Calculations with PBEsol+D3(BJ) in VASP were carried out for 12 elemental crystals. The table lists the resulting density and volume per atom.

```json
[
  {"crystal": "Pd (fcc)", "density (g/cm³)": 12.60, "volume per atom (Å³)": 14.0},
  {"crystal": "Te (C2/m)", "density (g/cm³)": 7.13, "volume per atom (Å³)": 29.7},
  {"crystal": "As (Cmce)", "density (g/cm³)": 6.18, "volume per atom (Å³)": 20.1},
  {"crystal": "Se (Pm-3m)", "density (g/cm³)": 6.24, "volume per atom (Å³)": 21.0},
  {"crystal": "Sb (hcp)", "density (g/cm³)": 8.17, "volume per atom (Å³)": 24.7},
  {"crystal": "Ti (P6/mmm)", "density (g/cm³)": 5.10, "volume per atom (Å³)": 15.6},
  {"crystal": "Br (Cmce)", "density (g/cm³)": 4.78, "volume per atom (Å³)": 27.7},
  {"crystal": "As (R-3m)", "density (g/cm³)": 6.24, "volume per atom (Å³)": 19.9},
  {"crystal": "Al (bcc)", "density (g/cm³)": 2.82, "volume per atom (Å³)": 15.9},
  {"crystal": "Ge (P6/mmm)", "density (g/cm³)": 6.82, "volume per atom (Å³)": 17.7},
  {"crystal": "Hf (P6/mmm)", "density (g/cm³)": 14.39, "volume per atom (Å³)": 20.6},
  {"crystal": "Cu (hcp)", "density (g/cm³)": 9.72, "volume per atom (Å³)": 10.9}
]
```

The density and the volume per atom appeared unrelated for this set. Density is the mean atomic mass divided by the volume per atom. When the mass was expressed in u and the volume in Å³, multiplying by 1.6605 gave g/cm³. Hf came out with the highest density, 14.39 g/cm³. At the other end, Al gave 2.82 g/cm³.